Elastic constant C12, formation energy and density in a set of crystals of space group I4_1md

For 11 crystals of space group I4_1md, the table gives the elastic constant C12, formation energy and density. These values come from calculations with SevenNet-0, carried out in SevenNet. Unlike the other columns, the mean atomic mass needs no calculation beyond the chemical formula.

| crystal | C12 (GPa) | formation energy (eV/atom) | mean atomic mass (u) | density (g/cm³) |
|---|---|---|---|---|
| Al2TeS2 | 7.4 | −0.92 | 49.14 | 3.1 |
| TiMoB2 | 195.8 | −0.89 | 41.36 | 6.6 |
| FeMoB2 | 182.8 | −0.48 | 43.35 | 7.6 |
| NbP | 158.6 | −0.96 | 61.94 | 6.3 |
| NbAs | 160.9 | −0.61 | 83.91 | 7.7 |
| TaAs | 181.4 | −0.48 | 127.94 | 12.0 |
| LaAuSi | 69.5 | −0.85 | 121.32 | 8.6 |
| MoAs | 797.5 | −0.16 | 85.44 | 8.6 |
| WAs | 231.0 | 0.06 | 129.38 | 12.9 |
| CrMoB2 | 223.4 | −0.58 | 42.39 | 7.5 |
| YTaO4 | 16.0 | −3.21 | 55.64 | 6.8 |

Of all the crystals listed, MoAs has the highest elastic constant C12 (797.5 GPa) and Al2TeS2 the lowest (7.4 GPa). There is a tendency here: where the formation energy is higher, the elastic constant C12 is mostly higher as well. One exception is NbAs compared with TiMoB2. Although the formation energy of NbAs is higher, at −0.61 eV/atom against −0.89 eV/atom, its elastic constant C12 of 160.9 GPa is lower than the 195.8 GPa of TiMoB2. Among the crystals, 4 contain molybdenum. Their mean elastic constant C12 is 349.9 GPa, whereas that of the others is 117.8 GPa.